Computed volume per atom, maximum zone-centre phonon frequency without LO shift and minimum optical phonon frequency for a set of crystals of space group C2/m

All entries in the table below, the volume per atom, maximum zone-centre phonon frequency without LO shift and minimum optical phonon frequency of 8 crystals of space group C2/m, are results of calculations with PBE+D3(BJ) performed in VASP.

| crystal | volume per atom (Å³) | max. phonon at Γ, no LO shift (cm⁻¹) | min. optical phonon at Γ (cm⁻¹) |
|---|---|---|---|
| ZnCd2Cl6 | 23.739 | 235.68 | 34 |
| MgCdH4O4 | 8.959 | 3728.00 | 109 |
| AlCl3 | 22.296 | 441.47 | 114 |
| MgZnCl4 | 21.640 | 326.50 | 93 |
| InAuBr4 | 29.410 | 181.34 | -58 |
| ZrHf2Se2S4 | 22.549 | 316.87 | 56 |
| BiBr3 | 35.594 | 164.77 | 35 |
| BiCl3 | 31.390 | 239.85 | 29 |

As a rule, crystals with a larger volume per atom tend to have a lower maximum zone-centre phonon frequency without LO shift, though the tendency is not strict. One exception is AlCl3: its volume per atom of 22.296 Å³ is larger than that of MgZnCl4 (21.640 Å³), but its maximum zone-centre phonon frequency without LO shift, 441.47 cm⁻¹, is higher than the 326.50 cm⁻¹ of MgZnCl4. The volume per atom spans a range from 8.959 Å³ for MgCdH4O4 to 35.594 Å³ for BiBr3.

Where the table lists a negative frequency, the mode is in fact imaginary. Such a mode indicates that the structure is not stable in this form.